### Outward shift of the neighbours and maximum shift of a host atom of oxygen vacancies

Here are 11 oxygen vacancies with their outward shift of the neighbours and maximum shift of a host atom. The values come from SevenNet-0 calculations run in SevenNet 0.13.0.

| crystal | crystal structure | defect | mean outward shift of neighbours (Å) | max. shift of a host atom (Å) |
|---|---|---|---|---|
| TiSiO4 | P2 | O vacancy (site 4 of 6), cell of 35 atoms | -0.4 | 0.4 |
| BaPbS2O8 | Pmc2_1 | O vacancy (site 6 of 6), cell of 23 atoms | -0.2 | 0.4 |
| Mg3Zn5O8 | Pm | O vacancy (site 4 of 8), cell of 31 atoms | -0.2 | 0.2 |
| CaSeO4 | I4_1/a | O vacancy, cell of 23 atoms | -0.1 | 0.2 |
| BaSb2O6 | P-31m | O vacancy, cell of 26 atoms | 0.0 | 0.2 |
| Mg4ZnCdO6 | Pm | O vacancy (next to 5 Mg and 1 Zn), cell of 23 atoms | 0.0 | 0.6 |
| Sc2TiSiO7 | Cm | O vacancy (site 4 of 5), cell of 32 atoms | 0.1 | 0.3 |
| Zr3TiO8 | I-42m | O vacancy (4-fold site), cell of 23 atoms | 0.1 | 0.4 |
| AlIn2Cu3O6 | C2/m | O vacancy (next to 2 Al, 1 Cu and 1 In), cell of 35 atoms | 0.1 | 0.7 |
| Y2SeO2 | P-3m1 | O vacancy, cell of 29 atoms | 0.2 | 0.2 |
| LiTi2BiO6 | Pmm2 | O vacancy (next to 2 Li and 2 Ti), cell of 29 atoms | 0.3 | 0.5 |

Sorting by maximum shift of a host atom tells little about outward shift of the neighbours. The two look unrelated in this set. The largest outward shift of the neighbours belongs to the O vacancy in LiTi2BiO6 (0.3 Å), the smallest to the O vacancy in TiSiO4 (-0.4 Å).